In the following table, 16 crystals of space group P-43m are compared by their mean nearest-neighbour distance and density. These values come from calculations with PBE in Quantum ESPRESSO 7.5. The mean atomic mass in the table is not a result of the calculations. It follows directly from the formula of each crystal.

```
crystal   mean nearest-neighbour distance (Å)  mean atomic mass (u)  density (g/cm³)
ZnCd3O4                                  2.09                 58.33            6.159
BeHg3Te4                                 2.64                140.15            7.090
In7Ag4Sn                                 2.90                112.83            7.514
Al4SbP3                                  2.44                 40.33            2.920
Y4P2Se3                                  2.76                 72.72            3.747
Zn4Se3O                                  2.23                 64.30            5.282
Cd4Te3Se                                 2.78                113.93            5.453
Y4P2S3                                   2.68                 57.08            3.204
AlGa3P4                                  2.38                 45.01            3.574
TaSi3Ge4                                 2.46                 69.47            4.957
Ge7Sn                                    2.53                 78.39            5.126
B4SbAs3                                  2.13                 48.72            5.376
Zn4S3O                                   2.17                 46.71            4.325
Ga4SbN3                                  2.13                 55.33            5.901
Hg4Te3Se                                 2.80                158.02            7.409
In4Sb3As                                 2.78                112.44            5.391
```

The mean nearest-neighbour distance ranges from 2.09 Å for ZnCd3O4 up to 2.90 Å for In7Ag4Sn. On the whole, the mean atomic mass tends to be higher where the mean nearest-neighbour distance is larger. An exception is Al4SbP3: its mean nearest-neighbour distance is larger than that of ZnCd3O4 (2.44 Å against 2.09 Å), yet its mean atomic mass is lower (40.33 u against 58.33 u). A further exception is Y4P2S3. Its mean nearest-neighbour distance is larger than that of TaSi3Ge4 (2.68 Å compared with 2.46 Å), yet its mean atomic mass (57.08 u) is lower than that of TaSi3Ge4 (69.47 u).